Sheets that contain tungsten and their mean nearest-neighbour distance, layer spacing, minimum direct gap and electron affinity

Here you find calculated mean nearest-neighbour distance, layer spacing, minimum direct gap and electron affinity for 6 sheets that contain tungsten. The method is optB88-vdW, and the program is CP2K 2026.2.

```
crystal                           form  mean nearest-neighbour distance (Å)  layer spacing (Å)  minimum direct gap (eV)  electron affinity (eV)
WMoBr4O4                      2 layers                               2.0629               8.52                    0.791                    6.21
WS2       turned 180°, S over a hollow                               2.4257               6.32                    1.806                    4.16
W2Se3S                        2 layers                               2.4937               6.56                    1.472                    3.77
WMoSe4                        2 layers                               2.5595               6.67                    1.349                    4.05
WSe2                          5 layers                               2.5618               6.68                    1.446                    3.96
WTe2                          3 layers                               2.7670               7.21                    0.912                    3.80
```

Compare the electron affinity and mean nearest-neighbour distance columns. Mostly, where the electron affinity is larger, the mean nearest-neighbour distance is smaller. The trend is not strict. For WSe2 the electron affinity is 3.96 eV, for W2Se3S it is 3.77 eV. So WSe2 has the larger electron affinity. But the mean nearest-neighbour distance of WSe2 (2.5618 Å) is larger than that of W2Se3S (2.4937 Å). Of all crystals in the table, WTe2 has the largest mean nearest-neighbour distance (2.7670 Å). WMoBr4O4 has the smallest mean nearest-neighbour distance (2.0629 Å).